Summary of mean nearest-neighbour distance and surface energy for films with (11-20) faces

The table below lists the mean nearest-neighbour distance and surface energy of 13 films with (11-20) faces, calculated at the EAM level with LAMMPS 22 Jul 2025.

| crystal | crystal structure | film | mean nearest-neighbour distance (Å) | surface energy (J/m²) |
|---|---|---|---|---|
| Re(11-20) | hcp | 12.4 Å | 2.70 | 2.9 |
| NiCu(11-20) | R-3m | 3.8 Å | 2.49 | 2.9 |
| FeCo(11-20) | R-3m | 7.6 Å | 2.46 | 2.0 |
| CoCu(11-20) | R-3m | 7.5 Å | 2.48 | 2.0 |
| FePd(11-20) | R-3m | 8.2 Å | 2.58 | 1.8 |
| AuPd(11-20) | R-3m | 10.1 Å | 2.71 | 1.4 |
| CoAg(11-20) | WC type | 4.1 Å | 2.54 | 1.4 |
| TiAl(11-20) | WC type | 8.6 Å | 2.77 | 1.3 |
| Ti(11-20) | P6/mmm | 9.1 Å | 2.73 | 1.2 |
| AlAg(11-20) | WC type | 7.3 Å | 2.76 | 1.1 |
| Al6Ni(11-20) | R-3m | 7.1 Å | 2.68 | 1.1 |
| Ag3Au(11-20) | R-3m | 5.9 Å | 2.76 | 1.1 |
| Ag(11-20) | hcp | 7.2 Å | 2.82 | 1.0 |

Ag(11-20) shows the largest mean nearest-neighbour distance in the table, at 2.82 Å, whilst FeCo(11-20) shows the smallest, at 2.46 Å. The data suggest that the surface energy is generally lower for crystals with a larger mean nearest-neighbour distance. This does not hold for every pair. Re(11-20) has the larger mean nearest-neighbour distance (2.70 Å against 2.54 Å for CoAg(11-20)), yet its surface energy is higher: 2.9 J/m² against 1.4 J/m². The comparison of TiAl(11-20) with Al6Ni(11-20) also runs counter to the pattern. The mean nearest-neighbour distance is larger for TiAl(11-20) (2.77 Å against 2.68 Å), whereas the surface energy of TiAl(11-20) is higher (1.3 J/m² against 1.1 J/m²). Re(11-20) and AuPd(11-20) are almost level on mean nearest-neighbour distance, at 2.70 Å and 2.71 Å, yet the surface energy is 2.9 J/m² for the one and 1.4 J/m² for the other.